## Electron affinity, ionisation energy and surface energy of films that contain phosphorus

The electron affinity, ionisation energy and surface energy of 8 films that contain phosphorus are tabulated below. I obtained them from calculations with PBEsol, carried out in VASP 6.6.1.

| crystal | crystal structure | film | electron affinity (eV) | ionisation energy (eV) | surface energy (J/m²) |
|---|---|---|---|---|---|
| OsP2(010) | Pnnm | 5.9 Å | 5.0 | 5.12 | 2.085 |
| AlGaPN(010) | Cm | 5.2 Å | 4.0 | 5.23 | 1.026 |
| AlGa4As4P(100) | I-4m2 | 8.0 Å | 4.2 | 5.10 | 0.742 |
| GaIn3As2P2(010) | Cm | 8.3 Å | 3.9 | 5.11 | 0.611 |
| Ga5As4P(11-20) | R3m | 4.0 Å | 3.7 | 5.29 | 0.574 |
| CdSnP2(110) | I-42d | 4.2 Å | 4.2 | 5.55 | 0.570 |
| GaIn4AsP4(010) | Cm | 4.1 Å | 3.7 | 5.38 | 0.548 |
| In5As2P3(100) | I-4m2 | 4.2 Å | 3.6 | 5.22 | 0.517 |

- OsP2(010) has the highest surface energy in the table, at 2.085 J/m², and In5As2P3(100) the lowest surface energy, at 0.517 J/m².
- Sorting the table by surface energy puts most crystals in a similar order by electron affinity, so a higher surface energy usually means a larger electron affinity.
- One exception is GaIn3As2P2(010): its surface energy is higher than that of CdSnP2(110) (0.611 J/m² against 0.570 J/m²), yet its electron affinity is smaller (3.9 eV against 4.2 eV).
- Averaged over the 5 crystals that contain arsenic, the surface energy is 0.598 J/m², against 1.227 J/m² for the rest.